Each row is one of 11 films that contain silicon, with its ionisation energy, minimum direct gap, mean nearest-neighbour distance and surface energy as calculated with PBEsol in the unnamed plane-wave code.

```
crystal         crystal structure    film  ionisation energy (eV)  minimum direct gap (eV)  mean nearest-neighbour distance (Å)  surface energy (J/m²)
CdSiP2(110)                 I-42d  14.0 Å                   5.527                    1.148                               2.3024                    0.8
CdAg2SiS4(100)              I-42m  13.8 Å                   6.097                    0.992                               2.2528                    0.7
Cu2SiS3(100)               Cmc2_1  16.2 Å                   5.117                    1.691                               2.1589                    0.3
Si3As3N(0001)              P6_3/m   9.6 Å                   5.277                    1.349                               2.0459                    0.1
SiGe2C(11-20)                P3m1   3.5 Å                   4.832                    0.459                               2.0186                    0.5
CdSiN2(010)                Pna2_1  10.0 Å                   5.733                    1.803                               1.8358                    1.9
CaLi2SiO4(100)              I-42m  12.6 Å                   6.901                    3.943                               1.7934                    1.1
MgSiN2(11-20)                P3m1  10.8 Å                   4.597                    1.663                               1.7698                    0.9
ZnSiO3(11-20)                 R-3   7.1 Å                   7.111                    2.961                               1.7600                    1.2
ThHfSi2O8(100)              I-4m2   6.9 Å                   7.099                    4.208                               1.7321                    0.8
SiO2(0001)                 P3_221   7.3 Å                   8.495                    3.657                               1.5856                    2.4
```

As a rough rule in this table, a larger mean nearest-neighbour distance goes along with a smaller minimum direct gap, with some exceptions. Take CdSiP2(110) and SiGe2C(11-20), though. The mean nearest-neighbour distance of CdSiP2(110) is larger, 2.3024 Å to 2.0186 Å, but its minimum direct gap, at 1.148 eV, is larger than the 0.459 eV of SiGe2C(11-20). If we look down the mean nearest-neighbour distance column, CdSiP2(110) has the largest mean nearest-neighbour distance, 2.3024 Å, while SiO2(0001) has the smallest mean nearest-neighbour distance, 1.5856 Å.